Computed values for crystals that contain tin: maximum atomic spin moments

The table below gives the maximum atomic spin moments of 9 crystals that contain tin, calculated with PBE in VASP. Before these calculations, the crystal structures were relaxed with PBEsol. The column of mean atomic mass follows directly from each formula rather than from the calculations.

| crystal | max. spin moment of an atom (μB) | mean atomic mass (u) |
|---|---|---|
| ZnCo2Sn (P4/mmm) | 0.26 | 75.5 |
| LaCeCu2Sn2 (P-3m1) | 0.66 | 107.3 |
| VSnSe4 (Pc) | 1.23 | 80.9 |
| Mn2ReSnC (P4/mmm) | 1.37 | 85.4 |
| Sr2RuSnO6 (C2/m) | 1.38 | 49.1 |
| Fe3Sn (P6_3/mmc) | 2.23 | 71.6 |
| MnWSn (P6_3/mmc) | 2.56 | 119.2 |
| Mn2GaCo4Sn (R-3m) | 2.89 | 66.8 |
| NbMnSn2 (P2_1) | 3.02 | 96.3 |

In this table the maximum atomic spin moment and the mean atomic mass show no clear relation. Averaged over the 4 crystals that contain manganese, the maximum atomic spin moment is 2.46 μB. For the others the mean is 1.15 μB.